Calculations with LDA in VASP give the volume per atom and density of 8 crystals of space group P-3m1 that contain copper, collected in the table below. Mean atomic mass comes straight from the formula rather than from the calculations.

| crystal | volume per atom (Å³) | mean atomic mass (u) | density (g/cm³) |
|---|---|---|---|
| ScAlCu2O4 | 10.952 | 32.88 | 4.99 |
| ScGaCu2O4 | 11.428 | 38.22 | 5.55 |
| ScInCu2O4 | 12.747 | 43.86 | 5.71 |
| CuAg5Sn6 | 21.048 | 109.60 | 8.65 |
| Ni5CuSn6 | 16.515 | 89.11 | 8.96 |
| InCu3 | 13.849 | 76.36 | 9.16 |
| MnCu2 | 10.658 | 60.68 | 9.45 |
| CuPd5Sn6 | 19.026 | 108.99 | 9.51 |

- Looking at density alone, CuPd5Sn6 leads with 9.51 g/cm³, and ScAlCu2O4 trails with 4.99 g/cm³.
- Where the density is higher, the mean atomic mass is mostly higher too.
- MnCu2 and CuAg5Sn6 go against this tendency. MnCu2 has the higher density (9.45 g/cm³ against 8.65 g/cm³), yet its mean atomic mass is lower than that of CuAg5Sn6: 60.68 u compared with 109.60 u.
- Why would CuAg5Sn6 be less dense than MnCu2 when its atoms are heavier? Its volume per atom is 21.048 Å³, against 10.658 Å³ for MnCu2, and that accounts for the difference.
- Consider ScAlCu2O4 4.99 g/cm³, ScGaCu2O4 5.55 g/cm³, ScInCu2O4 5.71 g/cm³. Each step replaces one element by the one below it in the periodic table, and each step raises the density.